Computed effective electron mass, effective hole mass and band gap of crystals that contain oxygen

Here you will find calculated values of the effective electron mass, effective hole mass and band gap for 8 crystals that contain oxygen. The calculations were done with r2SCAN in GPAW 26.7.0. The calculations use structures that had first been relaxed with r2SCAN+D3(BJ). The mean atomic mass depends only on the formula and is listed for reference, not as a calculated result.

\begin{tabular}{lrrrr}
\hline
crystal & electron mass (mₑ) & hole mass (mₑ) & band gap (eV) & mean atomic mass (u) \\
\hline
AgCNO (P2\_1/m) & 1.6 & 1.6 & 3.37 & 37 \\
PtO2 (CdI2 type) & 0.9 & 2.3 & 1.61 & 76 \\
Ag2C2SN2O (Pm) & 0.7 & 0.8 & 2.25 & 39 \\
PbO (P4/nmm) & 0.3 & 2.7 & 1.54 & 112 \\
CuSiH12N2O6 (P-1) & 3.6 & 1.9 & 1.56 & 10 \\
SO2 (Aea2) & 2.4 & 1.8 & 2.85 & 21 \\
CuGeH12N2O6 (P-1) & 3.4 & 2.1 & 1.63 & 12 \\
BaO (P4/nmm) & 0.7 & 1.7 & 3.92 & 77 \\
\hline
\end{tabular}

The largest effective hole mass in the table belongs to PbO, at 2.7 mₑ. The smallest belongs to Ag2C2SN2O, at 0.8 mₑ. Crystals with a larger band gap mostly have a smaller effective hole mass, though not in every case. Compare BaO with Ag2C2SN2O. Although BaO has the larger band gap (3.92 eV, against 2.25 eV for Ag2C2SN2O), its effective hole mass of 1.7 mₑ is larger than the 0.8 mₑ of Ag2C2SN2O. Although PbO and CuSiH12N2O6 are almost equal in band gap (1.54 eV against 1.56 eV), the effective hole mass of PbO is 2.7 mₑ and that of CuSiH12N2O6 is 1.9 mₑ. The 4 crystals that contain nitrogen have a mean effective hole mass of 1.6 mₑ, and the others one of 2.1 mₑ.